For 14 crystals of three elements, the Fermi velocity and density of states near the Fermi level were computed with r2SCAN. The program used was the unnamed code. The table summarises the results. These calculations start from crystal structures that had been relaxed with PBE.

```
crystal  structure  mean Fermi velocity (×10⁵ m/s)  DOS within 0.2 eV of the Fermi level (states/eV per atom)
NiCuIr        Fmm2                             3.4                                                       0.99
MnCoRu2       Imm2                             3.0                                                       0.93
Fe2NiRu     P4/mmm                             2.5                                                       0.92
TiNbMo2       Imm2                             4.2                                                       0.84
Fe2CoNi       Imm2                             2.9                                                       0.83
FeCoPd2       Pmmm                             4.0                                                       0.69
Nb2CN         Imm2                             3.5                                                       0.50
Cd2PdPt       C2/m                             7.0                                                       0.42
In2CN         R-3m                             5.0                                                       0.42
TaVC2         R-3m                             5.0                                                       0.40
MnAl2Cu     P4/mmm                             5.6                                                       0.38
MnAl2Ag     P4/mmm                             6.0                                                       0.36
CoNiSn2       Pmm2                             3.9                                                       0.36
Al2CoIr     P4/mmm                             6.1                                                       0.23
```

- In most cases, a crystal whose density of states near the Fermi level is higher has a Fermi velocity that is lower.
- Not every crystal fits this picture. For Cd2PdPt the density of states near the Fermi level is 0.42 states/eV per atom, which is higher than the 0.36 states/eV per atom of CoNiSn2, but for CoNiSn2 the Fermi velocity is 3.9 ×10⁵ m/s, and that of Cd2PdPt, 7.0 ×10⁵ m/s, is higher.
- Of the crystals in the table, NiCuIr has the highest density of states near the Fermi level, 0.99 states/eV per atom, and Al2CoIr has the lowest, 0.23 states/eV per atom.